Calculated values of the volume per atom and Drude plasma energy are given below for 6 crystals of two elements. They were obtained with revPBE, using SIESTA.

```
crystal  structure  volume per atom (Å³)  Drude plasma energy (eV)
LiAs        P4/mmm                17.140                      8.99
AlCu          R-3m                13.999                      8.28
LiHg     CsCl type                17.909                      8.22
CuIr        P4/mmm                13.696                      7.28
MoC        WC type                10.503                      4.13
Ca2N          R-3m                24.263                      2.75
```

The volume per atom ranges from 10.503 Å³ for MoC to 24.263 Å³ for Ca2N. Within this set of crystals, the Drude plasma energy shows no evident dependence on the volume per atom.